### On the change in volume per atom and distance to the site's neighbours of point defects in crystals that contain rubidium

Here we turn to 13 point defects in crystals that contain rubidium. Their change in volume per atom and distance to the site's neighbours, as listed in the table, come from calculations with r2SCAN performed in VASP.

```
crystal     crystal structure                      defect  change in volume (%)  mean distance to neighbours (Å)
Rb3Cr2Cl9            P6_3/mmc   W-doped, cell of 28 atoms                   0.8                            2.435
RbAu                CsCl type                      25% Pt                  -3.0                            3.513
Rb2PdCl6                Fm-3m  Ba-doped, cell of 36 atoms                  -2.2                            3.389
Rb2PtCl4               P4/mmm  Bi-doped, cell of 28 atoms                   2.4                            2.722
RbNiCl3              P6_3/mmc  Sb-doped, cell of 30 atoms                   4.5                            2.629
Rb2SiF6                 Fm-3m   H-doped, cell of 36 atoms                  -0.2                            1.521
RbLaS2                   R-3m  Lu-doped, cell of 28 atoms                  -2.2                            2.759
RbWN2F                 P4/mmm                       25% C                   2.6                            2.085
Rb2Sn2O3                 R-3m                    12.5% Bi                  -0.3                            2.142
Rb2TiCu2S4           P4_2/mcm                     6.25% P                   0.3                            2.294
RbZn4As3               P4/mmm  Sr-doped, cell of 32 atoms                  -2.3                            3.873
RbIn6Au4                P-6m2                      25% Cu                  -3.0                            2.840
RbNaH2                 P4/mmm   K-doped, cell of 32 atoms                  -1.7                            2.691
```

The table shows a general tendency for the change in volume per atom to decrease with increasing distance to the site's neighbours, even if individual crystals depart from it. The tendency is not without exceptions. Thus Sb-doped RbNiCl3 has a larger distance to the site's neighbours than H-doped Rb2SiF6 (2.629 Å against 1.521 Å), yet its change in volume per atom is larger: 4.5 % compared with -0.2 %. Splitting the table, one finds a mean change in volume per atom of 1.4 % among the 4 crystals that contain chlorine and of -1.1 % among the others.